### Crystals of space group I4_1/a: formation energy and band gap

The following values of the formation energy and band gap refer to 12 crystals of space group I4_1/a and were obtained from PBE calculations performed with CP2K 2026.2. The column giving the mean atomic mass follows from the formula and therefore carries no computational uncertainty.

| crystal | mean atomic mass (u) | formation energy (eV/atom) | band gap (eV) |
|---|---|---|---|
| RbIO4 | 46.06 | -0.5156 | 2.7 |
| KIO4 | 38.33 | -0.5149 | 2.5 |
| HfSiO4 | 45.10 | -3.0933 | 5.0 |
| HfSnSe4 | 102.18 | -0.6619 | 0.0 |
| CaNi2O4 | 31.64 | -1.3832 | 0.5 |
| LaNbO4 | 49.30 | -3.1300 | 4.1 |
| ZrSiO4 | 30.55 | -3.0254 | 4.1 |
| NaIO4 | 35.65 | -0.4375 | 2.1 |
| TaAlO4 | 45.32 | -2.8798 | 3.6 |
| LiIO4 | 32.97 | -0.4139 | 2.2 |
| TaO2 | 70.98 | -2.6806 | 0.2 |
| NiAu2O4 | 73.80 | -0.2511 | 0.0 |

The band gap and the formation energy tend to move in opposite directions: where the band gap is larger, the formation energy is mostly lower. The tendency does not hold for KIO4 and TaO2. With a band gap of 2.5 eV, KIO4 exceeds TaO2 (0.2 eV) in this respect, but its formation energy of -0.5149 eV/atom is higher than that of TaO2, which is -2.6806 eV/atom. A further exception is LiIO4, whose band gap is larger than that of HfSnSe4 (2.2 eV against 0.0 eV), yet whose formation energy, at -0.4139 eV/atom, is higher than the -0.6619 eV/atom found for HfSnSe4. The series LiIO4 2.2 eV, NaIO4 2.1 eV, KIO4 2.5 eV, RbIO4 2.7 eV differs only in one element, taken from successive rows of the same group, but the band gap shows no monotonic trend along it.

With PBE, calculated band gaps tend to fall below measured values.